The table below gives effective hole mass and minimum direct gap for 6 crystals of three elements, calculated with r2SCAN+SOC using VASP 6.6.1. The structures used here are not relaxed with the same method. They were relaxed earlier with PBEsol. No calculation went into the mean atomic mass. It is derived from the formula of each crystal.

| crystal | structure | hole mass (mₑ) | minimum direct gap (eV) | mean atomic mass (u) |
|---|---|---|---|---|
| ScAl2N3 | P3m1 | 1.78 | 3.5 | 23 |
| ScGaN2 | P3m1 | 2.30 | 2.7 | 36 |
| BiSbO4 | Cmmm | 0.70 | 2.2 | 66 |
| ZnCdSe2 | P-4m2 | 0.24 | 1.2 | 84 |
| CdPbSe2 | P-4m2 | 0.64 | 1.2 | 119 |
| B2PN | P-4m2 | 0.31 | 0.6 | 17 |

Across the table, a larger minimum direct gap tends to go with a larger effective hole mass. Compare ScAl2N3 with ScGaN2. Although ScAl2N3 has the larger minimum direct gap (3.5 eV, against 2.7 eV), its effective hole mass of 1.78 mₑ is smaller than the 2.30 mₑ of ScGaN2. The largest effective hole mass here is that of ScGaN2, 2.30 mₑ, and the smallest is that of ZnCdSe2, 0.24 mₑ.